# Table of Fermi velocity and lattice parameter a for crystals of space group R3m

Listed are 8 crystals of space group R3m. For each, Fermi velocity and lattice parameter a were calculated with rVV10, using the unnamed plane-wave code.

| crystal | mean Fermi velocity (×10⁵ m/s) | a (Å) |
|---|---|---|
| SnGeSiC | 7.682 | 3.14 |
| TaSnPbC | 6.416 | 3.43 |
| TaGeSnC | 6.403 | 3.32 |
| CdSnTeSe | 4.591 | 4.35 |
| TiGeSnC | 4.381 | 3.28 |
| HfSiSnC | 3.567 | 3.17 |
| NbO2 | 2.096 | 3.00 |
| TiS2 | 1.233 | 3.37 |

The largest value of Fermi velocity belongs to SnGeSiC (7.682 ×10⁵ m/s), the smallest to TiS2 (1.233 ×10⁵ m/s). There is no evident relation between lattice parameter a and Fermi velocity among these crystals. For SnGeSiC and HfSiSnC, lattice parameter a is nearly the same, 3.14 Å and 3.17 Å. Fermi velocity, at 7.682 ×10⁵ m/s and 3.567 ×10⁵ m/s, is clearly different.